### Density and mean nearest-neighbour distance of crystals that contain sulfur

Computed with r2SCAN+D3(BJ) (VASP): density and mean nearest-neighbour distance for 10 crystals that contain sulfur. Mean atomic masses are from the formulas, not from the runs.

| crystal | density (g/cm³) | mean atomic mass (u) | mean nearest-neighbour distance (Å) |
|---|---|---|---|
| BiSBr (Pnma) | 6.469 | 107.0 | 2.75 |
| Hf2SnTeS5 (P3m1) | 5.935 | 84.8 | 2.58 |
| Pt4Te3Se3S2 (P3m1) | 9.334 | 122.0 | 2.55 |
| WSnS4 (P-6m2) | 5.941 | 71.8 | 2.49 |
| W4Se7S (R3m) | 9.011 | 110.0 | 2.49 |
| Mo4Se7S (R3m) | 6.654 | 80.7 | 2.48 |
| TaNb3S8 (R3m) | 5.102 | 59.7 | 2.45 |
| Re4Se5S3 (Cm) | 8.689 | 103.0 | 2.43 |
| BiSbS4 (Cm) | 5.332 | 76.5 | 2.38 |
| BiSbS4 (P1) | 5.321 | 76.5 | 2.38 |

Pt4Te3Se3S2 tops the table in density with 9.334 g/cm³, while TaNb3S8 sits at the bottom with 5.102 g/cm³. A higher mean atomic mass usually goes with a higher density. An exception: BiSbS4 (Cm) has a higher mean atomic mass than WSnS4 (76.5 u, 71.8 u), and still its density is lower (5.332 g/cm³, 5.941 g/cm³). Although the atoms of BiSbS4 (Cm) are heavier, each takes up 23.8 Å³ compared with 20.1 Å³ in WSnS4. Density is mean atomic mass divided by volume per atom, so BiSbS4 (Cm) ends up the less dense of the two. The 4 crystals that contain selenium have a mean density of 8.422 g/cm³, the others 5.683 g/cm³.